Results for sulfur vacancies: outward shift of the neighbours, defect formation energy and maximum shift of a host atom

Each row gives the calculated outward shift of the neighbours, defect formation energy and maximum shift of a host atom for one of 14 sulfur vacancies. The calculations used PET-OMat-S+D3(BJ), run in UPET.

```
crystal,crystal structure,defect,mean outward shift of neighbours (Å),defect formation energy (eV),max. shift of a host atom (Å)
GaS,R-3m,"S vacancy, +2.4% biaxial strain in the (0001) plane, cell of 51 atoms",-0.2,3.28,0.271
Cd5HgS6,Cm,"S vacancy (site 3 of 6), cell of 23 atoms",-0.2,2.78,0.628
BiSb3Te4S2,R3m,"S vacancy (next to 3 Sb), cell of 29 atoms",-0.1,1.47,0.145
W3MoS8,Imm2,"S vacancy (site 4 of 4), cell of 23 atoms",0.0,3.52,0.043
W2Mo2Se3S5,P3m1,"S vacancy (site 5 of 5), cell of 35 atoms",0.0,3.69,0.049
Mo2Se3S,P3m1,"S vacancy, cell of 23 atoms",0.0,3.68,0.081
Sn4SeS7,Pm,"S vacancy (site 6 of 7), cell of 23 atoms",0.0,1.85,0.688
ZrSiS,P4/nmm,"S vacancy, cell of 23 atoms",0.0,4.04,0.053
WMoSe2S2,P3m1,"S vacancy (site 2 of 4), cell of 35 atoms",0.0,3.46,0.137
ScTaS6,Pm,"S vacancy (site 6 of 6), cell of 31 atoms",0.1,2.97,0.107
Hf2Sn2Se5S3,Pm,"S vacancy (site 3 of 3), cell of 23 atoms",0.1,1.87,0.410
ZrTiS4,P3m1,"S vacancy (site 3 of 4), cell of 23 atoms",0.3,2.51,0.270
Hf2TiS6,C2/m,"S vacancy (next to 2 Hf and 1 Ti), cell of 26 atoms",0.3,3.05,0.296
Rb4MoS4,P-43m,"S vacancy, cell of 35 atoms",0.6,3.49,0.557
```

No crystal in the table exceeds the maximum shift of a host atom of the S vacancy in Sn4SeS7, which is 0.688 Å. None falls below that of the S vacancy in W3MoS8, which is 0.043 Å. A higher defect formation energy generally goes with a smaller maximum shift of a host atom. Compare the S vacancy in Rb4MoS4 and the S vacancy in BiSb3Te4S2. The defect formation energy is higher for the S vacancy in Rb4MoS4 (3.49 eV) than for the S vacancy in BiSb3Te4S2 (1.47 eV), while the maximum shift of a host atom is larger for the S vacancy in Rb4MoS4 (0.557 Å) than for the S vacancy in BiSb3Te4S2 (0.145 Å). For the 3 entries that contain tungsten, the mean maximum shift of a host atom comes to 0.076 Å. For the rest it is 0.319 Å.

Defect energies are given for neutral defects, with atoms exchanged with the pure elements.